## Crystals of space group C2/c that contain platinum: mean nearest-neighbour distance and formation energy

Listed in this table are 6 crystals of space group C2/c that contain platinum, together with their mean nearest-neighbour distance and formation energy. All values were calculated with PBEsol using VASP 6.6.1.

\begin{tabular}{lrr}
\hline
crystal & mean nearest-neighbour distance (Å) & formation energy (eV/atom) \\
\hline
HfPt2SnS8 & 2.4139 & -0.6763 \\
VNiPt & 2.5812 & -0.4538 \\
PtAs2 & 2.4200 & -0.3365 \\
LiAgPtH2 & 1.8069 & -0.2134 \\
Pt4B3 & 2.0985 & -0.0918 \\
AuPt3 & 2.7660 & 0.0475 \\
\hline
\end{tabular}

For the crystals listed, knowledge of the mean nearest-neighbour distance gives little indication of the formation energy. The values of mean nearest-neighbour distance lie between 1.8069 Å, found for LiAgPtH2, and 2.7660 Å, found for AuPt3.